Crystals of space group I-4: band gap and density

The table below lists the band gap and density of 8 crystals of space group I-4, calculated with PBEsol in VASP.

| crystal | band gap (eV) | density (g/cm³) |
|---|---|---|
| Ga5Sb4N | 0.000 | 5.9 |
| CsP4F13 | 4.591 | 2.7 |
| ZrHfNbAlO8 | 2.955 | 6.9 |
| Si4SnC5 | 1.535 | 4.3 |
| Li3AgH8N4 | 1.762 | 2.4 |
| CsSb4F13 | 4.479 | 4.8 |
| HfTiSi2O8 | 2.500 | 6.2 |
| CsAs4F13 | 5.252 | 3.8 |

ZrHfNbAlO8 shows the highest density, 6.9 g/cm³, whereas Li3AgH8N4 shows the lowest, 2.4 g/cm³. The table does not suggest any clear connection between the density and the band gap. Along CsP4F13 2.7 g/cm³, CsAs4F13 3.8 g/cm³, CsSb4F13 4.8 g/cm³, where a single element moves down its group, each step brings a larger value of the density.

Measured band gaps are generally larger than those obtained with PBEsol.